## Calculated gap between filled and empty levels and maximum atomic spin moment for point defects in crystals that contain silicon

For 8 point defects in crystals that contain silicon, the table gives gap between filled and empty levels and maximum atomic spin moment. Everything in it was computed with r2SCAN in VASP. The crystal structures were relaxed beforehand with a different method, PBEsol.

| crystal | crystal structure | defect | gap between filled and empty levels (eV) | max. spin moment of an atom (μB) |
|---|---|---|---|---|
| TiSiO4 | F-43m | Al-doped, cell of 24 atoms | 0.00 | 0.10 |
| Si5GeN8 | Pm | 20% Al | 0.00 | 0.21 |
| ZrSiO4 | Imm2 | 25% Sb, −1.5% biaxial strain in the (110) plane | 1.19 | 0.23 |
| Mg4Si3SnN8 | P-4 | H interstitial, cell of 33 atoms | 0.24 | 0.25 |
| Si3N4 | P6_3/m | N interstitial, cell of 29 atoms | 1.29 | 0.32 |
| Si3Bi4O12 | I-43d | Si-on-Bi antisite, cell of 38 atoms | 2.59 | 0.34 |
| SiGeO4 | Cmmm | 25% N, +2% biaxial strain in the (001) plane | 1.36 | 0.62 |
| LuNbSi2O8 | I-4m2 | Fe-doped, cell of 36 atoms | 0.58 | 1.68 |

As a rule, a larger gap between filled and empty levels goes along with a larger maximum atomic spin moment in this table, though it doesn't hold for every pair. The N interstitial in Si3N4 doesn't fit that tendency. Its gap between filled and empty levels is larger than that of Fe-doped LuNbSi2O8 (1.29 eV against 0.58 eV), yet its maximum atomic spin moment is smaller (0.32 μB against 1.68 μB).